The rows hold 14 crystals of space group Pmm2 that contain sulfur. Their density, lattice parameter c, formation energy and mean nearest-neighbour distance are calculated values, obtained with PBE+D3(BJ) in GPAW.

\begin{tabular}{lrrrr}
\hline
crystal & density (g/cm³) & c (Å) & formation energy (eV/atom) & mean nearest-neighbour distance (Å) \\
\hline
NbSnSe2S2 & 5.5 & 6.8410 & -0.55 & 2.540 \\
NbWSn2S8 & 5.2 & 6.2017 & -0.53 & 2.472 \\
NbReSn2S8 & 5.3 & 6.1851 & -0.49 & 2.460 \\
TiSiS2 & 3.5 & 6.0618 & -0.76 & 2.447 \\
HfW2SnS8 & 6.5 & 6.0111 & -0.76 & 2.447 \\
Nb2WSnSe4S4 & 6.3 & 5.9479 & -0.66 & 2.522 \\
Ta3NbS8 & 6.7 & 5.7239 & -1.19 & 2.463 \\
NbWTeS3 & 7.1 & 5.6687 & -0.86 & 2.476 \\
HfVW2S8 & 6.5 & 5.6465 & -1.02 & 2.408 \\
TaW2MoS8 & 7.1 & 5.5344 & -1.03 & 2.413 \\
TaW3S8 & 7.8 & 5.5340 & -1.01 & 2.416 \\
NbVReWS8 & 6.3 & 5.4880 & -0.91 & 2.383 \\
VW2MoS8 & 6.2 & 5.4631 & -0.98 & 2.380 \\
WMo3S8 & 5.8 & 5.4557 & -1.01 & 2.401 \\
\hline
\end{tabular}

Lattice parameter c and mean nearest-neighbour distance go together, as a rule. A larger lattice parameter c mostly comes with a larger mean nearest-neighbour distance. TiSiS2 breaks the tendency. With 6.0618 Å, its lattice parameter c is larger than the 5.6687 Å of NbWTeS3. Its mean nearest-neighbour distance of 2.447 Å is smaller than the 2.476 Å of NbWTeS3.

A further exception: NbReSn2S8 has a larger lattice parameter c than Nb2WSnSe4S4 (6.1851 Å vs. 5.9479 Å), but its mean nearest-neighbour distance is smaller (2.460 Å vs. 2.522 Å). The mean nearest-neighbour distance ranges from 2.380 Å for VW2MoS8 to 2.540 Å for NbSnSe2S2.